**Crystals that contain oxygen, calculated mean nearest-neighbour distance and minimum direct gap**

The table below lists the mean nearest-neighbour distance and minimum direct gap of 9 crystals that contain oxygen, as calculated with r2SCAN in VASP 6.6.1. The mean atomic mass is determined by the formula alone and does not come from the calculations.

| crystal | mean atomic mass (u) | mean nearest-neighbour distance (Å) | minimum direct gap (eV) |
|---|---|---|---|
| SrSnO2 (R3m) | 60 | 2.20 | 2.79 |
| Mg2ZnCdO4 (P4mm) | 36 | 2.09 | 2.74 |
| Ag2GePbO4 (Ama2) | 70 | 1.97 | 1.91 |
| Li2ZrWO6 (R3) | 38 | 1.95 | 3.68 |
| ZrSiO4 (P-4m2) | 31 | 1.87 | 3.21 |
| CaGeO3 (R-3c) | 32 | 1.83 | 3.50 |
| AgBO2 (I-42d) | 38 | 1.73 | 2.05 |
| Sc2AsPO8 (I-4m2) | 27 | 1.70 | 4.97 |
| SiO2 (P1) | 20 | 1.61 | 6.52 |

In this set, the minimum direct gap is largest for SiO2 and smallest for Ag2GePbO4, with values of 6.52 eV and 1.91 eV. For most entries, a larger minimum direct gap is accompanied by a lower mean atomic mass. Li2ZrWO6 and ZrSiO4 run against this tendency. Although Li2ZrWO6 has the larger minimum direct gap (3.68 eV, compared with 3.21 eV for ZrSiO4), its mean atomic mass of 38 u is higher than the 31 u of ZrSiO4.